Calculated surface energy and work function (method PBEsol, code unnamed) are tabulated for 8 films with (11-20) faces.

```
crystal,crystal structure,film,surface energy (J/m²),work function (eV)
PdSe(11-20),NiAs type,5.7 Å,0.626,4.97
Na2MnN2(11-20),P-3m1,8.9 Å,-0.301,2.04
HfTiCN(11-20),R-3m,6.3 Å,3.367,3.43
Li4InAg2Bi(11-20),R3m,7.0 Å,0.692,3.79
LiOsO3(11-20),R-3c,5.1 Å,1.388,5.08
ZrTiNbN3(11-20),P3m1,4.6 Å,2.790,3.41
HfTiCo2Sb2(11-20),R3m,6.3 Å,2.020,4.22
Hg(11-20),hcp,16.2 Å,0.282,4.64
```

Sorting by surface energy leaves the work function without a recognizable pattern. The highest surface energy belongs to HfTiCN(11-20) and the lowest surface energy to Na2MnN2(11-20).